# Crystals of space group R-3m: calculated lattice parameter a and elastic constant C33

For this part of the work we calculated the lattice parameter a and elastic constant C33 of 9 crystals of space group R-3m, using optB88-vdW as implemented in SIESTA, and the results are collected in the table below.

| crystal | a (Å) | C33 (GPa) |
|---|---|---|
| ZnSiN2 | 2.8589 | 447.4 |
| ZnGeN2 | 3.0094 | 419.9 |
| Mg3ZnO4 | 3.0242 | 313.4 |
| Cd | 3.2670 | 85.4 |
| CoCl2 | 3.5142 | 36.2 |
| FeCl2 | 3.5197 | 36.8 |
| CdCl2 | 3.8790 | 26.8 |
| HgCl2 | 3.9642 | 27.7 |
| BaSrF4 | 4.2338 | 117.5 |

The elastic constant C33 ranges from 26.8 GPa for CdCl2 up to 447.4 GPa for ZnSiN2. In most cases, the crystals whose elastic constant C33 is higher are those whose lattice parameter a is smaller. This tendency does not hold everywhere. BaSrF4 has a higher elastic constant C33 than CoCl2 (117.5 GPa against 36.2 GPa), yet its lattice parameter a of 4.2338 Å is larger than the 3.5142 Å of CoCl2. If we group together the 3 crystals that contain zinc, their mean elastic constant C33 comes to 393.6 GPa, while the other crystals average 55.1 GPa.